Using r2SCAN calculations run in the unnamed code, the basal-plane Drude plasma energy, density, product of resistivity and mean free path and mean nearest-neighbour distance were determined for 17 crystals that contain tin. The results are shown below.

| crystal | structure | basal-plane Drude plasma energy (eV) | density (g/cm³) | resistivity × mean free path (×10⁻¹⁶ Ω m²) | mean nearest-neighbour distance (Å) |
|---|---|---|---|---|---|
| InAuSn2 | P4/mmm | 8.8 | 9.51 | 8.90 | 3.2019 |
| Si3Sn | I4/mmm | 14.7 | 4.69 | 4.31 | 2.8615 |
| AgAu2Sn | P4/mmm | 7.0 | 13.32 | 12.07 | 2.8482 |
| AuPdSn4 | P4/mmm | 6.8 | 9.00 | 11.15 | 2.8355 |
| In2Au2Sn | P-3m1 | 8.3 | 10.37 | 9.45 | 2.8207 |
| Pd3Sn | I4/mmm | 5.7 | 11.36 | 11.00 | 2.7984 |
| AuPdSnSb | P3m1 | 6.8 | 10.37 | 12.00 | 2.7701 |
| CoSn2 | I4/mcm | 5.0 | 9.11 | 14.03 | 2.7143 |
| AuRhSn2 | P-3m1 | 7.6 | 10.80 | 10.29 | 2.7113 |
| Cu3Sn | I4/mmm | 7.8 | 9.18 | 9.44 | 2.6956 |
| In2Ni2SnSb | P-4m2 | 5.2 | 8.16 | 14.87 | 2.6745 |
| CuAuPdSn2 | P3m1 | 6.6 | 10.55 | 13.39 | 2.6477 |
| NiAuSnSb | P3m1 | 6.4 | 10.35 | 11.89 | 2.6405 |
| In2Ni3Sn | P-6m2 | 3.0 | 8.54 | 13.12 | 2.6139 |
| Cu2AuSn | P3m1 | 8.5 | 10.94 | 8.46 | 2.5950 |
| NiCuSn2 | P-3m1 | 7.7 | 8.43 | 9.54 | 2.5703 |
| NiAuPdSn | P3m1 | 5.1 | 11.03 | 12.50 | 2.5204 |

Among all entries, the largest product of resistivity and mean free path is found for In2Ni2SnSb and the smallest product of resistivity and mean free path for Si3Sn, with values of 14.87 ×10⁻¹⁶ Ω m² and 4.31 ×10⁻¹⁶ Ω m² respectively. Sorting the crystals by basal-plane Drude plasma energy reveals a general tendency for the product of resistivity and mean free path to be smaller where the basal-plane Drude plasma energy is higher. Comparing AgAu2Sn with Pd3Sn shows a departure from the tendency: AgAu2Sn has the higher basal-plane Drude plasma energy (7.0 eV versus 5.7 eV) but the larger product of resistivity and mean free path (12.07 ×10⁻¹⁶ Ω m² versus 11.00 ×10⁻¹⁶ Ω m²). The same kind of departure appears for In2Ni2SnSb and In2Ni3Sn. The basal-plane Drude plasma energy is higher for In2Ni2SnSb than for In2Ni3Sn (5.2 eV and 3.0 eV), and yet the product of resistivity and mean free path of In2Ni2SnSb is larger (14.87 ×10⁻¹⁶ Ω m², compared with 13.12 ×10⁻¹⁶ Ω m²). Separating the table into the 3 crystals that contain antimony and the rest gives mean values of the product of resistivity and mean free path of 12.92 ×10⁻¹⁶ Ω m² and 10.55 ×10⁻¹⁶ Ω m² respectively. Calculations of this kind do not show whether all of these crystals can actually be made, and some of them exist only on paper.